For 12 crystals that contain tin, the table gives the c-axis phonon-limited resistivity at 300 K and c-axis product of resistivity and mean free path as calculated with PBEsol in the unnamed plane-wave code.

```
crystal            c-axis phonon-limited resistivity at 300 K (μΩ cm)  c-axis product of resistivity and mean free path (×10⁻¹⁶ Ω m²)
CuAuPdSn2 (P3m1)                                                35.66                                                          18.961
NiAuPdSn (P3m1)                                                 20.56                                                          14.353
AuPdSnSb (P3m1)                                                 20.52                                                          15.615
NiAuSn2 (P-3m1)                                                 19.45                                                          14.005
NiAuSnSb (P3m1)                                                 19.03                                                          16.237
AuSn2 (R-3m)                                                    18.68                                                          11.747
InAu2Sn (P-6m2)                                                 16.93                                                          14.415
CuPdSnSb (P3m1)                                                 14.13                                                          13.004
Au2Sn (I4/mcm)                                                  12.22                                                           8.631
Ag2Sn (R-3m)                                                    10.30                                                          12.236
InCuSn (R-3m)                                                    7.77                                                          10.331
Ni3CuSn2 (P6/mmm)                                                3.81                                                           8.405
```

In general, the c-axis product of resistivity and mean free path is larger for crystals whose c-axis phonon-limited resistivity at 300 K is higher. One exception is NiAuPdSn, whose c-axis phonon-limited resistivity at 300 K (20.56 μΩ cm) is higher than that of NiAuSnSb (19.03 μΩ cm) while its c-axis product of resistivity and mean free path (14.353 ×10⁻¹⁶ Ω m²) is smaller than that of NiAuSnSb (16.237 ×10⁻¹⁶ Ω m²). Among these crystals, CuAuPdSn2 has the largest c-axis product of resistivity and mean free path, at 18.961 ×10⁻¹⁶ Ω m², and Ni3CuSn2 the smallest c-axis product of resistivity and mean free path, at 8.405 ×10⁻¹⁶ Ω m².